Density and mean nearest-neighbour distance for a set of crystals of space group Imm2

For 7 crystals of space group Imm2 we calculated the density and mean nearest-neighbour distance with PET-OMAD-S, running UPET 0.3.1, and the results are summarised below.

| crystal | density (g/cm³) | mean nearest-neighbour distance (Å) |
|---|---|---|
| Si3Sn7 | 6.4 | 2.760 |
| Al2Ga3Sb4N | 5.3 | 2.458 |
| LiAgB2C2 | 4.9 | 1.866 |
| Si4GeC | 3.2 | 2.175 |
| ScNb3Re2 | 10.9 | 2.777 |
| In4Cu4Se7S | 5.7 | 2.409 |
| Si4SnC | 3.7 | 2.207 |

Of these crystals, ScNb3Re2 has the highest density, at 10.9 g/cm³, whilst Si4GeC has the lowest density, at 3.2 g/cm³. Crystals with a larger mean nearest-neighbour distance tend to have a higher density as well. Compare Al2Ga3Sb4N and In4Cu4Se7S: 2.458 Å against 2.409 Å for the mean nearest-neighbour distance, but 5.3 g/cm³ against 5.7 g/cm³ for the density, so the density of Al2Ga3Sb4N is lower despite its larger mean nearest-neighbour distance. Averaged over the 3 crystals that contain carbon, the density is 3.9 g/cm³. For the others it is 7.1 g/cm³.

Some of these crystals exist only on paper, and calculations of this sort do not show which of them can be made.